We calculated the volume per atom, formation energy and lattice parameter c of 8 crystals of space group Amm2 that contain zinc at the SevenNet-l3i5 level with SevenNet 0.13.0. The values are listed in the table below. The mean atomic mass requires no calculation, being determined by the composition of each crystal.

```
crystal      volume per atom (Å³)  mean atomic mass (u)  formation energy (eV/atom)  c (Å)
MgZn2CdSe4                   27.3                    73                       −0.77  10.33
Zn3CdTe2SeS                  27.2                    84                       −0.56  12.08
ZnHg3S4                      25.2                    99                       −0.29  11.76
ZnCd2HgS4                    24.8                    77                       −0.54  11.68
ZnCd3S4                      24.6                    66                       −0.67  11.67
Mg5Zn2Al                     19.5                    35                       −0.02  10.48
Mg5Zn3                       19.3                    40                       −0.04  10.31
MgZnGe4O10                   11.1                    34                       −1.69   9.81
```

The values of volume per atom span the interval between 11.1 Å³, for MgZnGe4O10, and 27.3 Å³, for MgZn2CdSe4. In most cases, a crystal whose volume per atom is larger also has a mean atomic mass that is higher. MgZn2CdSe4 and ZnHg3S4 provide a counterexample. The volume per atom of MgZn2CdSe4 is larger (27.3 Å³ against 25.2 Å³), but the mean atomic mass of MgZn2CdSe4 is lower (73 u against 99 u). Averaged over the 4 crystals that contain cadmium, the volume per atom is 26.0 Å³. For the other crystals the average is 18.8 Å³.